The following table gives the elastic constant C12 and lattice parameter c for 7 crystals of space group P-62m that contain silicon. These values come from PBEsol calculations carried out in the unnamed plane-wave code. The mean atomic mass follows from the formula alone and does not depend on the calculations.

```
crystal      mean atomic mass (u)  C12 (GPa)   c (Å)
TaPdSi                        105        154  3.7870
W6Si2Ge                       137        323  3.0618
TiPdSi                         61        120  3.6980
Ti3Ta3SiGe2                    96        123  3.5602
HfMoSi                        101        131  3.4271
TiNiSi                         45        121  3.5889
TiNbSi                         56        117  3.5273
```

The elastic constant C12 spans from 117 GPa for TiNbSi to 323 GPa for W6Si2Ge. The elastic constant C12 mostly increases together with the mean atomic mass.

TiPdSi departs from this trend. Its mean atomic mass is higher than that of TiNiSi (61 u against 45 u), yet its elastic constant C12 is lower (120 GPa against 121 GPa). Crystals that contain titanium, 4 in number, have a mean elastic constant C12 of 120 GPa, whereas the others have one of 203 GPa.